**Volume per atom and density across crystals of three elements**

This table gives calculated volume per atom and density for 10 crystals of three elements. The calculations used PBEsol and were run in Quantum ESPRESSO 7.5. The mean atomic mass is set by the formula alone, not by the calculations.

```
crystal	structure	mean atomic mass (u)	volume per atom (Å³)	density (g/cm³)
Li4ZrO4	Cmcm	20.33	10.57	3.19
Sc6AlN7	R-3m	28.20	10.74	4.36
NaAlGe	P4/nmm	40.87	21.08	3.22
Al7CoCu4	Cmm2	41.83	13.75	5.05
Sc2PBr	P4/mmm	50.20	17.99	4.63
Y3InN4	Pm-3m	54.70	13.97	6.50
GaIn5N6	P3m1	60.66	14.84	6.79
Li4Sb3Br3	Cm	63.28	27.83	3.78
La2AsN	P4/mmm	91.69	23.84	6.39
Cs2PtI6	Fm-3m	135.81	39.66	5.69
```

Of all entries, Cs2PtI6 has the largest volume per atom (39.66 Å³) and Li4ZrO4 the smallest volume per atom (10.57 Å³). There is a clear tendency here. Where the volume per atom is larger, the mean atomic mass is usually higher too. NaAlGe and Y3InN4 are an exception. NaAlGe has a larger volume per atom than Y3InN4 (21.08 Å³ and 13.97 Å³), but a lower mean atomic mass (40.87 u and 54.70 u).